Data set: surface energy, density of states near the Fermi level and work function of films that contain ruthenium

This data set lists the surface energy, density of states near the Fermi level and work function of 10 films that contain ruthenium, all calculated with PBEsol in GPAW 26.7.0.

```
crystal,crystal structure,film,surface energy (J/m²),DOS within 0.2 eV of the Fermi level (states/eV per atom),work function (eV)
IrRu(11-20),WC type,4.1 Å,3.796,1.86,4.912
RhRu(11-20),R-3m,6.7 Å,3.065,1.51,4.467
NiRu(110),P4/mmm,10.9 Å,2.955,1.51,5.017
Al4Co3Ru(110),P4/mmm,8.1 Å,2.456,0.89,4.905
AlRu(110),CsCl type,8.4 Å,2.499,0.87,4.745
Ru2Si(001),Pnma,3.7 Å,2.743,0.85,4.558
TiAlRu2(110),P4/mmm,10.7 Å,2.629,0.68,4.702
TaNbRu2(100),P2/m,13.5 Å,2.579,0.59,4.496
Al6CuRu2(100),C2/m,4.2 Å,1.668,0.51,3.676
Al3Ru2(101),I4/mmm,9.0 Å,2.765,0.44,4.042
```

The work function is largest for NiRu(110), with 5.017 eV, and smallest for Al6CuRu2(100), with 3.676 eV. As a rule, though not without exceptions, the crystals whose work function is larger are also those whose density of states near the Fermi level is higher. Set against RhRu(11-20), TiAlRu2(110) breaks the pattern: with 4.702 eV its work function is larger than the 4.467 eV of RhRu(11-20), but with 0.68 states/eV per atom its density of states near the Fermi level is lower than the 1.51 states/eV per atom of RhRu(11-20).